### Worked example: minimum optical phonon frequency, Debye temperature, longitudinal speed of sound and shear modulus of crystals that contain silicon

Below are 14 crystals that contain silicon. For each one the minimum optical phonon frequency, Debye temperature, longitudinal speed of sound and shear modulus were calculated with MACE-MPA-0, using MACE 0.3.16.

| crystal | structure | min. optical phonon at Γ (cm⁻¹) | elastic Debye temperature (K) | longitudinal speed of sound (km/s) | shear modulus (GPa) |
|---|---|---|---|---|---|
| SiSnS4 | Fmm2 | 16 | 205 | 3.34 | 9.4 |
| Mg2SiSnAs4 | C2 | 50 | 258 | 4.75 | 20.6 |
| HfSi4Ge2C3 | I-4m2 | 51 | 327 | 5.37 | 30.0 |
| ZrTaIr2Si2 | Pmn2_1 | 89 | 397 | 5.53 | 112.5 |
| Ta10Si3Ge3 | Fmm2 | 90 | 403 | 5.58 | 128.0 |
| WMoSiC | P3m1 | 102 | 409 | 5.71 | 85.9 |
| RuMoSi | half-Heusler | 251 | 417 | 6.59 | 75.9 |
| Cu4SiGeSn2O12 | R3 | 86 | 458 | 6.46 | 55.5 |
| Ti7PdSi8 | Pm | 62 | 506 | 6.89 | 65.5 |
| Zr2AlSi2 | Immm | 110 | 520 | 6.91 | 85.2 |
| MnCoSiGe | P2_1 | 129 | 522 | 6.14 | 97.5 |
| Co4NiSi10 | R-3m | 69 | 533 | 7.57 | 68.7 |
| Ta2WSi6 | C222 | 130 | 590 | 7.37 | 174.6 |
| WMo2Si6 | C222 | 139 | 685 | 8.38 | 182.1 |

Of all the crystals, WMo2Si6 has the highest shear modulus. It is 182.1 GPa. At the other end stands SiSnS4, with 9.4 GPa. Sort the crystals by minimum optical phonon frequency. The shear modulus then mostly grows as well. So a higher minimum optical phonon frequency tends to mean a higher shear modulus. RuMoSi has a higher minimum optical phonon frequency than Ta10Si3Ge3 (251 cm⁻¹ against 90 cm⁻¹). Yet its shear modulus is lower: 75.9 GPa against 128.0 GPa. The tendency fails for Zr2AlSi2 and ZrTaIr2Si2 too. For Zr2AlSi2, the minimum optical phonon frequency is 110 cm⁻¹. For ZrTaIr2Si2, it is 89 cm⁻¹. So Zr2AlSi2 has the higher minimum optical phonon frequency. But the shear modulus of Zr2AlSi2 is 85.2 GPa, and that of ZrTaIr2Si2 is 112.5 GPa. The shear modulus of Zr2AlSi2 is therefore lower. Split the table in two. The 3 crystals that contain tungsten have a mean shear modulus of 147.5 GPa. The rest have 68.1 GPa. MnCoSiGe and Ta2WSi6 are almost alike in minimum optical phonon frequency, with 129 cm⁻¹ and 130 cm⁻¹. In shear modulus they are clearly apart, with 97.5 GPa and 174.6 GPa.